## Density and mean nearest-neighbour distance of crystals of space group R-3m

The table lists the density and mean nearest-neighbour distance of 13 crystals of space group R-3m, calculated with MACE-MPA-0 in MACE 0.3.16. Only the formula is needed for the mean atomic mass, so it does not depend on the calculations.

| crystal | density (g/cm³) | mean nearest-neighbour distance (Å) | mean atomic mass (u) |
|---|---|---|---|
| Cs2IF | 4.164 | 3.332 | 102.9 |
| KInS2 | 3.685 | 2.812 | 54.5 |
| Ru3Pb2Se2 | 10.194 | 2.589 | 125.1 |
| Ta6Cr7 | 12.505 | 2.581 | 111.5 |
| AlAgSe2 | 5.140 | 2.514 | 73.2 |
| MgIn2N2 | 6.204 | 2.269 | 56.4 |
| Zr3Ta5C8 | 11.222 | 2.256 | 79.7 |
| Cs2Al2SO3 | 3.962 | 2.246 | 50.0 |
| Hf3Ti2N5 | 10.696 | 2.203 | 70.1 |
| HfGeO4 | 8.626 | 2.090 | 52.5 |
| BSb | 5.829 | 2.023 | 66.3 |
| MnCu6O8 | 6.169 | 1.957 | 37.6 |
| Al8C3N4 | 3.000 | 1.904 | 20.5 |

On the whole, the mean nearest-neighbour distance is larger where the mean atomic mass is higher. The tendency does not hold for Zr3Ta5C8 and KInS2: Zr3Ta5C8 has the higher mean atomic mass, 79.7 u against 54.5 u, but a smaller mean nearest-neighbour distance, 2.256 Å against 2.812 Å. Compare BSb and Cs2Al2SO3 as well. The mean atomic mass of BSb (66.3 u) is higher than that of Cs2Al2SO3 (50.0 u), while the mean nearest-neighbour distance of BSb is smaller, with 2.023 Å against 2.246 Å. At the top of the range of mean nearest-neighbour distance is Cs2IF with 3.332 Å. At the bottom is Al8C3N4 with 1.904 Å.